The table below lists the calculated mean nearest-neighbour distance, maximum atomic spin moment and Fermi velocity of 9 crystals of two elements. All values were obtained with PBE+D3(BJ) in GPAW.

```
crystal            mean nearest-neighbour distance (Å)  max. spin moment of an atom (μB)  mean Fermi velocity (×10⁵ m/s)
TiN (I4/mmm)                                      2.05                             0.117                           3.885
FeTe (P4/nmm)                                     2.56                             1.998                           3.288
RuS2 (CdI2 type)                                  2.36                             0.316                           2.472
CoI2 (P4/mmm)                                     2.59                             1.825                           2.338
FeSe2 (CdI2 type)                                 2.39                             1.419                           1.933
CoO2 (CdI2 type)                                  1.88                             0.656                           1.520
CuCl2 (R-3m)                                      2.43                             0.519                           1.447
CrBr2 (CdI2 type)                                 2.64                             3.449                           1.423
VO2 (CdI2 type)                                   1.94                             0.957                           1.367
```

At the upper end of the maximum atomic spin moment column stands CrBr2 with 3.449 μB. At the lower end stands TiN with 0.117 μB. There is a general tendency for the maximum atomic spin moment to be larger in crystals whose mean nearest-neighbour distance is larger. Against this trend, TiN has a larger mean nearest-neighbour distance than CoO2 (2.05 Å versus 1.88 Å), and still the maximum atomic spin moment of TiN is smaller: 0.117 μB against 0.656 μB.